Using CP2K 2026.2 at the PBE level, we computed the density of states near the Fermi level, mean nearest-neighbour distance and lattice parameter c of 18 crystals of space group Pm that contain ruthenium. The table collects these results.

```
crystal      DOS within 0.2 eV of the Fermi level (states/eV per atom)  mean nearest-neighbour distance (Å)  c (Å)
PdRu3SiGe3                                                       0.484                                2.478  6.551
PdRu3Si2Ge2                                                      0.444                                2.461  6.548
Al4NiPtRu2                                                       0.563                                2.513  6.488
PdRu3Si3Ge                                                       0.514                                2.453  6.461
PtRu3Si3Ge                                                       0.489                                2.454  6.455
NiPd2RuGe4                                                       0.367                                2.473  6.444
NiPt2RuGe4                                                       0.366                                2.482  6.271
Ni2IrRuSi4                                                       0.395                                2.365  6.256
NiPd2RuSi4                                                       0.290                                2.391  6.236
Pd2PtRuSi4                                                       0.402                                2.432  6.232
Pt3RuSi2Ge2                                                      0.233                                2.470  6.213
CoNi2RuGe4                                                       0.432                                2.393  6.184
NiPt2RuSi4                                                       0.414                                2.402  6.128
Ni3RuSi2Ge2                                                      0.276                                2.359  6.108
NbCo3Ru3Mo                                                       0.917                                2.591  5.357
TaCo3Ru3Mo                                                       0.923                                2.593  5.350
Co3Ru3WMo                                                        0.746                                2.589  5.322
TiCo3Ru3Mo                                                       1.200                                2.581  5.320
```

For these crystals, the lattice parameter c and the density of states near the Fermi level appear to vary independently of each other. With a lattice parameter c of 5.322 Å and 5.320 Å, Co3Ru3WMo and TiCo3Ru3Mo are almost alike in this respect. Their density of states near the Fermi level is not: 0.746 states/eV per atom against 1.200 states/eV per atom.

These results do not establish that each crystal can be made. Some of the structures here exist only on paper.